For each of 14 point defects in crystals that contain oxygen, the workflow calculated the maximum gap near the Fermi level and maximum atomic spin moment with HSE06, using VASP 6.6.1. The results are collected in the following table. Structural relaxation was carried out earlier with PBE, and the relaxed structures served as input for these calculations.

| crystal | crystal structure | defect | max. gap near the Fermi level (eV) | max. spin moment of an atom (μB) |
|---|---|---|---|---|
| GeO2 | Pa-3 | Ge vacancy, cell of 23 atoms | 1.15 | 0.431 |
| Cs2BiSbO4 | C2 | 25% N | 1.39 | 0.351 |
| MgSeO | R3 | N-doped, cell of 24 atoms | 1.57 | 0.246 |
| MgZn2O3 | P3m1 | Zn vacancy (site 2 of 2), +0.75% biaxial strain in the (0001) plane, cell of 23 atoms | 1.85 | 0.517 |
| Ba2ZnMoO6 | Fm-3m | N-doped, cell of 40 atoms | 2.00 | 0.504 |
| ZnSnO3 | C2/m | 16.7% Ga | 2.09 | 0.514 |
| Mn3Cd2O8 | P6_3mc | F-doped, cell of 26 atoms | 2.13 | 3.774 |
| LuScTa2O8 | P2 | Mo-doped, cell of 24 atoms | 2.15 | 0.836 |
| MgO | I4/mmm | P-doped, +0.8% biaxial strain in the (001) plane, cell of 54 atoms | 3.34 | 0.332 |
| Mg5ZnO6 | P2/m | 8.33% N | 3.35 | 0.492 |
| BaZrO3 | cubic perovskite | O vacancy, cell of 39 atoms | 3.37 | 0.000 |
| ZnGeO3 | R-3 | 25% Ga | 3.47 | 0.165 |
| GdH3O3 | P6_3/m | O vacancy, cell of 27 atoms | 4.91 | 6.854 |
| SiO2 | P3_221 | 11.1% Al | 6.45 | 0.309 |

Among all entries, the O vacancy in GdH3O3 shows the largest maximum atomic spin moment and the O vacancy in BaZrO3 the smallest maximum atomic spin moment, with values of 6.854 μB and 0.000 μB respectively. The values for maximum gap near the Fermi level and maximum atomic spin moment appear unrelated in this table. Although the maximum gap near the Fermi level of ZnSnO3 with 16.7% Ga (2.09 eV) is close to that of F-doped Mn3Cd2O8 (2.13 eV), their maximum atomic spin moment differs clearly, at 0.514 μB against 3.774 μB.